Below are 6 crystals of two elements with their density of states near the Fermi level, degree of spin polarisation near the Fermi level and maximum atomic spin moment, as calculated in VASP with r2SCAN+rVV10. We relaxed the structures with LDA first and then ran the calculations on them. Keep in mind that the mean atomic mass is worked out from the formula alone.

```json
[
  {"crystal": "CoPd", "structure": "R-3m", "DOS within 0.2 eV of the Fermi level (states/eV per atom)": 1.0, "degree of spin polarisation (%)": 75, "mean atomic mass (u)": 82.7, "max. spin moment of an atom (μB)": 2.1},
  {"crystal": "Fe2Ni3", "structure": "R-3m", "DOS within 0.2 eV of the Fermi level (states/eV per atom)": 0.9, "degree of spin polarisation (%)": 72, "mean atomic mass (u)": 57.6, "max. spin moment of an atom (μB)": 2.6},
  {"crystal": "NiPd", "structure": "R-3m", "DOS within 0.2 eV of the Fermi level (states/eV per atom)": 0.7, "degree of spin polarisation (%)": 58, "mean atomic mass (u)": 82.6, "max. spin moment of an atom (μB)": 0.9},
  {"crystal": "FeNi3", "structure": "Cu3Au type", "DOS within 0.2 eV of the Fermi level (states/eV per atom)": 0.6, "degree of spin polarisation (%)": 58, "mean atomic mass (u)": 58.0, "max. spin moment of an atom (μB)": 3.1},
  {"crystal": "Fe2Pd3", "structure": "R-3m", "DOS within 0.2 eV of the Fermi level (states/eV per atom)": 0.7, "degree of spin polarisation (%)": 55, "mean atomic mass (u)": 86.2, "max. spin moment of an atom (μB)": 3.0},
  {"crystal": "CrSb", "structure": "NiAs type", "DOS within 0.2 eV of the Fermi level (states/eV per atom)": 0.4, "degree of spin polarisation (%)": 36, "mean atomic mass (u)": 86.9, "max. spin moment of an atom (μB)": 3.1}
]
```

There is a rough trend that the density of states near the Fermi level is higher where the degree of spin polarisation near the Fermi level is higher. FeNi3 and Fe2Pd3 go the other way. Although the degree of spin polarisation near the Fermi level of FeNi3 (58 %) is higher than that of Fe2Pd3 (55 %), the density of states near the Fermi level of FeNi3 (0.6 states/eV per atom) is lower than that of Fe2Pd3 (0.7 states/eV per atom). In terms of density of states near the Fermi level, CrSb sits at the low end with 0.4 states/eV per atom and CoPd at the high end with 1.0 states/eV per atom.